**Table of defect formation energy and maximum shift of a host atom for point defects in crystals that contain antimony**

I used CP2K 2026.2 with LDA to calculate the defect formation energy and maximum shift of a host atom of 19 point defects in crystals that contain antimony. The table collects the results.

| crystal | crystal structure | defect | defect formation energy (eV) | max. shift of a host atom (Å) |
|---|---|---|---|---|
| AlIn2SbP2 | Imm2 | P vacancy (next to 2 Al and 2 In), cell of 29 atoms | 3.0 | 0.64 |
| Al2Ga2Sb3As | Pm | Sb vacancy (site 3 of 3), cell of 31 atoms | 2.6 | 0.90 |
| AlSb | zinc blende | Al vacancy, cell of 31 atoms | 2.5 | 0.26 |
| AlGa2SbAs2 | Imm2 | Al vacancy, cell of 29 atoms | 2.5 | 0.51 |
| GaIn2Sb3 | P3m1 | In vacancy (site 1 of 2), cell of 23 atoms | 2.2 | 0.44 |
| Al8Sb3As2P3 | P3m1 | Sb-on-Al antisite (next to 1 As and 3 Sb), cell of 48 atoms | 2.0 | 0.84 |
| GeBiSbTe4 | R3m | Bi vacancy, cell of 27 atoms | 1.8 | 0.27 |
| BiSbSe3 | – | Se vacancy (next to 3 Bi and 3 Sb), sheet, cell of 34 atoms | 1.8 | 0.23 |
| GeSb4Te7 | P-3m1 | Te vacancy (site 2 of 4), cell of 35 atoms | 1.7 | 0.18 |
| BiSbTe2Se | R3m | Te vacancy (site 2 of 4), cell of 29 atoms | 1.6 | 0.17 |
| BiSb3Te6 | R3m | Te vacancy (site 4 of 6), cell of 29 atoms | 1.5 | 0.10 |
| ZnGeSb2 | I-42d | Zn vacancy, cell of 31 atoms | 1.1 | 0.33 |
| BiSb3Te3Se3 | Cm | Se-on-Sb antisite (next to 3 Se and 3 Te), cell of 30 atoms | 1.1 | 0.22 |
| ScGe2SbTe5 | P3m1 | Sb-on-Ge antisite (site 1 of 2), cell of 36 atoms | 0.7 | 0.12 |
| Ga2SbAs | P-4m2 | Sb-on-As antisite, cell of 32 atoms | 0.3 | 0.13 |
| Al2Ga3Sb4As | Imm2 | Ga-on-Al antisite (next to 2 As and 2 Sb), cell of 50 atoms | 0.2 | 0.01 |
| BiSb3Te4Se2 | Cm | Bi-on-Sb antisite (site 2 of 3), cell of 30 atoms | -0.2 | 0.07 |
| GeBi2Sb2Te7 | P3m1 | Bi-on-Sb antisite (site 1 of 2), cell of 36 atoms | -0.2 | 0.06 |
| GeSb2Te2Se2 | R3m | Sb-on-Te antisite (6-fold site), cell of 28 atoms | -0.4 | 0.29 |

In this table the largest maximum shift of a host atom belongs to the Sb vacancy in Al2Ga2Sb3As, with 0.90 Å, and the smallest maximum shift of a host atom to the Ga-on-Al antisite in Al2Ga3Sb4As, with 0.01 Å. Crystals with a larger maximum shift of a host atom mostly have a higher defect formation energy as well. One deviation concerns the Sb-on-Te antisite in GeSb2Te2Se2 and the Te vacancy in BiSb3Te6: with 0.29 Å against 0.10 Å, the Sb-on-Te antisite in GeSb2Te2Se2 has the larger maximum shift of a host atom, yet its defect formation energy, -0.4 eV, is lower than the 1.5 eV of the Te vacancy in BiSb3Te6. Averaged over the 6 crystals that contain aluminium, the maximum shift of a host atom is 0.53 Å. For the rest it is 0.20 Å. The defects are neutral, and their energies are for atoms exchanged with the pure elements.